The values in the table below are the elastic constant C11 and shear modulus of 11 crystals of space group P3m1, calculated with PET-MAD-S 1.6+D3(BJ) using UPET.

```
crystal      C11 (GPa)  shear modulus (GPa)
Al2PN            202.4                63.19
Mo4Te3Se5        151.7                29.69
GaInSb2           80.9                24.67
Zr3TiSe4S4       122.4                23.79
ZrHfSe2S2        127.1                22.00
Sn4Se3S5         119.0                21.61
Al3Ga5S8         121.0                21.49
GeSnSeS3         119.3                19.47
Ga2In2Se3S        84.0                18.62
Ga7InTe3Se5       82.9                17.95
AlGaTe2           75.4                16.23
```

No crystal in the table has a shear modulus above that of Al2PN, which is 63.19 GPa, or below that of AlGaTe2, which is 16.23 GPa. The elastic constant C11 follows the shear modulus fairly well, in the sense that crystals whose shear modulus is higher mostly have a higher elastic constant C11 too. An example that does not follow the pattern is GaInSb2, whose shear modulus of 24.67 GPa exceeds the 21.49 GPa of Al3Ga5S8, while the elastic constant C11 of GaInSb2 (80.9 GPa) is lower than that of Al3Ga5S8 (121.0 GPa).